For 10 crystals of space group Pna2_1 that contain oxygen, the maximum atomic spin moment and formation energy were calculated with PBE+U using VASP. The results are tabulated below.

```
crystal   max. spin moment of an atom (μB)  formation energy (eV/atom)
BaSrVO4                                1.0                      -2.985
KFeSiO4                                4.3                      -2.509
CsCoSiO4                               3.0                      -2.336
RbVGeO4                                1.9                      -2.246
RbNiSiO4                               2.1                      -2.167
RbFeAsO4                               3.7                      -1.877
CsMnSnO4                               3.8                      -1.858
KCoGeO4                                3.0                      -1.836
RbFeO2                                 4.1                      -1.785
RbNiGeO4                               2.1                      -1.667
```

In this table, knowing the formation energy of a crystal said little about its maximum atomic spin moment.